Comparing crystals of space group P4mm by density, maximum atomic spin moment and mean nearest-neighbour distance

Below are 6 crystals of space group P4mm with their density, maximum atomic spin moment and mean nearest-neighbour distance, as calculated in VASP 6.6.1 with PBE.

| crystal | density (g/cm³) | max. spin moment of an atom (μB) | mean nearest-neighbour distance (Å) |
|---|---|---|---|
| Al4CoNi2Pt | 7.9 | 0.5 | 2.5183 |
| MnFe3Co2Pd2 | 8.9 | 3.5 | 2.5428 |
| Fe2SeI2O | 5.6 | 2.3 | 2.4450 |
| Ti7Al4Cu3 | 4.9 | 0.4 | 2.7563 |
| Fe7Co3NiPd3 | 9.0 | 3.0 | 2.5358 |
| ZrRuPb2O6 | 8.5 | 1.3 | 2.1343 |

On the whole, the maximum atomic spin moment and the density go up together: a larger maximum atomic spin moment tends to come with a higher density. The trend breaks for MnFe3Co2Pd2 and Fe7Co3NiPd3. MnFe3Co2Pd2 has a maximum atomic spin moment of 3.5 μB and Fe7Co3NiPd3 one of 3.0 μB, yet the density is 8.9 g/cm³ for MnFe3Co2Pd2 and 9.0 g/cm³ for Fe7Co3NiPd3, so lower for MnFe3Co2Pd2. Looking at the 3 crystals that contain iron, their maximum atomic spin moment averages 2.9 μB. The other crystals average 0.7 μB. In terms of maximum atomic spin moment, Ti7Al4Cu3 sits at the low end with 0.4 μB and MnFe3Co2Pd2 at the high end with 3.5 μB.

Volumes from PBE are usually slightly larger than measured, and the densities are correspondingly slightly low.